This table holds the ionisation energy and electron affinity of 16 sheets that contain selenium. All values were computed in VASP at the r2SCAN level. All structures used here come from an earlier relaxation with PBE+D3(BJ).

| crystal | form | ionisation energy (eV) | electron affinity (eV) |
|---|---|---|---|
| Zr2Hf2Se3S5 | 2 layers | 6.163 | 5.299 |
| SnSeS | 2 layers | 6.347 | 5.272 |
| ZrHf2Se3S3 | single layer | 6.045 | 5.080 |
| GaSe | 4 layers | 5.432 | 3.859 |
| Ga2SeS | 2 layers | 5.850 | 3.671 |
| In6Te3Se2S | single layer | 5.436 | 4.212 |
| BiSbTe2Se | 3 layers | 4.915 | 4.463 |
| SnSe2 | 3 layers | 6.230 | 5.301 |
| Bi2Se3 | 2 layers | 5.763 | 5.013 |
| MoSe2 | parallel, Se over Se | 5.474 | 3.950 |
| InSe | parallel, Se over a hollow | 5.912 | 4.476 |
| Bi2Sb4Te6Se3 | single layer | 5.231 | 4.231 |
| As2Se3 | 3 layers | 5.258 | 3.994 |
| WSeS | 4 layers | 4.611 | 3.641 |
| TiSn2Se6 | single layer | 5.800 | 5.776 |
| HfSeS | single layer | 6.102 | 5.010 |

Sorting by ionisation energy roughly sorts by electron affinity as well, in the same direction. Ga2SeS and BiSbTe2Se go the other way. Although the ionisation energy of Ga2SeS is higher (5.850 eV versus 4.915 eV), its electron affinity of 3.671 eV is smaller than the 4.463 eV found for BiSbTe2Se. HfSeS and TiSn2Se6 also go against the trend. HfSeS has the higher ionisation energy (6.102 eV against 5.800 eV), yet its electron affinity is smaller (5.010 eV against 5.776 eV). The mean ionisation energy is 5.194 eV for the 3 crystals that contain tellurium and 5.768 eV for those that do not. The highest ionisation energy in the set belongs to SnSeS at 6.347 eV, the lowest to WSeS at 4.611 eV.